The table below lists 9 sheets that contain titanium. For each crystal it gives the density of states near the Fermi level and work function. All values were calculated with LDA in GPAW 26.7.0. Keep in mind how the structures were prepared. They were relaxed earlier with r2SCAN+D3(BJ).

| crystal | form | DOS within 0.2 eV of the Fermi level (states/eV per atom) | work function (eV) |
|---|---|---|---|
| TiCl3 | single layer | 0.8 | 5.314 |
| TiNbSe | 2 layers | 0.6 | 4.579 |
| TiClO | 2 layers | 0.5 | 5.359 |
| Ti2PTe2 | turned 180°, Te over P | 0.5 | 5.149 |
| TiSe2 | 3 layers | 0.3 | 5.627 |
| TiSn2Se6 | 2 layers | 0.3 | 5.868 |
| TiSnSe3S | 2 layers | 0.2 | 6.024 |
| Zr2TiSe6 | 2 layers | 0.1 | 5.637 |
| HfTiSe2S2 | single layer | 0.1 | 5.762 |

Look at TiCl3 and TiClO. They nearly share the same work function: 5.314 eV against 5.359 eV. But the density of states near the Fermi level of TiCl3 is 0.8 states/eV per atom, while that of TiClO is 0.5 states/eV per atom. The work function and the density of states near the Fermi level tend to move in opposite directions. Where the work function is larger, the density of states near the Fermi level is usually lower. A few crystals may not follow this. Not every crystal follows this trend. Compare TiSn2Se6 with Zr2TiSe6. TiSn2Se6 has the larger work function of the two, 5.868 eV against 5.637 eV. Yet its density of states near the Fermi level is higher, 0.3 states/eV per atom against 0.1 states/eV per atom. The table contains 6 crystals that contain selenium. For these, the mean density of states near the Fermi level comes to 0.3 states/eV per atom. For all others it comes to 0.6 states/eV per atom.